Each row of the table is one of 9 crystals of space group P3m1. The mean nearest-neighbour distance, band gap and density are given for each. The calculations used BEEF-vdW and were run in VASP.

| crystal | mean nearest-neighbour distance (Å) | band gap (eV) | density (g/cm³) |
|---|---|---|---|
| SiC | 1.89 | 1.95 | 3.19 |
| ZnCd5S6 | 2.53 | 1.14 | 4.44 |
| WMo2Te4Se2 | 2.68 | 0.53 | 7.42 |
| ZnCd5Te6 | 2.84 | 0.51 | 5.34 |
| ZnCd5Se6 | 2.65 | 0.50 | 5.17 |
| GaInP2 | 2.44 | 0.50 | 4.29 |
| Si5Ge6Pb | 2.46 | 0.00 | 4.57 |
| GaInAs2 | 2.56 | 0.00 | 5.10 |
| Ga8Sb7P | 2.61 | 0.00 | 5.11 |

Now follow one group of the periodic table: ZnCd5S6 1.14 eV, ZnCd5Se6 0.50 eV, ZnCd5Te6 0.51 eV. Only one element changes, moving down the group. The band gap does not rise or fall all the way. In this table, knowing the density of a crystal tells you little about its band gap. The two are not clearly linked. Look at the 3 crystals that contain gallium. On average their band gap is 0.17 eV. For all the others it is 0.77 eV.